Using SevenNet and the SevenNet-l3i5 method, we computed the distance to the site's neighbours, change in volume per atom and substitution energy for 10 antimony-doped crystals that contain silicon, and the table gathers them in one place.

```
crystal,crystal structure,defect,mean distance to neighbours (Å),change in volume (%),substitution energy (eV)
SiO2,R32,"Sb-doped, cell of 27 atoms",1.99,4.98,5.845
Si2N2O,Cmc2_1,"Sb-doped, cell of 30 atoms",2.03,3.31,5.719
SiSnC2,P3m1,"Sb-doped, cell of 36 atoms",2.09,-0.04,0.303
CdCu2SiS4,Pmn2_1,"Sb-doped, cell of 32 atoms",2.49,3.21,1.975
CoNi3Si2,Pmc2_1,"Sb-doped, cell of 24 atoms",2.53,3.85,1.899
Si4Ge3Sn,P3m1,"Sb-doped, cell of 32 atoms",2.61,1.84,0.449
SiP2,Pa-3,"Sb-doped, cell of 24 atoms",2.65,4.11,1.210
Si2Sn,Cm,"Sb-doped, cell of 36 atoms",2.68,0.04,0.235
YSi2,I4_1/amd,"Sb-doped, cell of 54 atoms",2.69,1.53,0.367
WSiGe,C2/m,"Sb-doped, cell of 36 atoms",2.78,1.41,1.449
```

There is a general tendency in the table for a larger change in volume per atom to go along with a higher substitution energy. Compare Sb-doped SiP2 and Sb-doped CdCu2SiS4: the change in volume per atom is larger for Sb-doped SiP2 (4.11 %, against 3.21 %), while the substitution energy is lower (1.210 eV, against 1.975 eV). The tendency does not hold for Sb-doped Si4Ge3Sn and Sb-doped WSiGe either. Here Sb-doped Si4Ge3Sn is the crystal with the larger change in volume per atom, 1.84 % as opposed to 1.41 %, while its substitution energy (0.449 eV) is lower than that of Sb-doped WSiGe (1.449 eV). All defects are treated as neutral, with energies given for atoms exchanged with the pure elements.